Density and lattice parameter a of crystals of space group Pm-3m

The table below holds density and lattice parameter a for 7 crystals of space group Pm-3m. All values were calculated with B3LYP using VASP 6.6.1.

```
crystal  density (g/cm³)  a (Å)
Ga                  5.51  2.759
Ge                  5.75  2.758
As                  5.89  2.764
Sb                  6.69  3.115
Nb                  7.27  2.768
Hf                 11.67  2.939
Au                 14.86  2.803
```

Where the density is higher, the lattice parameter a is mostly larger too. Counterexample: density of Au is higher than that of Sb (14.86 g/cm³, 6.69 g/cm³), yet the lattice parameter a of Au is smaller (2.803 Å, 3.115 Å). Range of lattice parameter a: from 2.758 Å for Ge to 3.115 Å for Sb.